For 8 crystals of two elements, the table gives the density and mean nearest-neighbour distance as calculated in the unnamed code at the PBEsol level.

| crystal | density (g/cm³) | mean nearest-neighbour distance (Å) |
|---|---|---|
| NbW8 (I4/mmm) | 18.19 | 2.72 |
| Pt3Ge (I4/mcm) | 18.17 | 2.56 |
| Ag3Au2 (R-3m) | 14.21 | 2.86 |
| TaAl (CsCl type) | 10.58 | 2.77 |
| InCu3 (P6_3/mmc) | 9.31 | 2.59 |
| FeNi (Fmmm) | 8.80 | 2.45 |
| Bi7Br3 (C2/m) | 8.60 | 2.99 |
| GeS2 (Fdd2) | 2.75 | 2.23 |

Sorting the rows by mean nearest-neighbour distance leaves the density without any recognisable pattern. Pt3Ge and InCu3 have nearly the same mean nearest-neighbour distance, 2.56 Å and 2.59 Å, but clearly different densities: 18.17 g/cm³ and 9.31 g/cm³.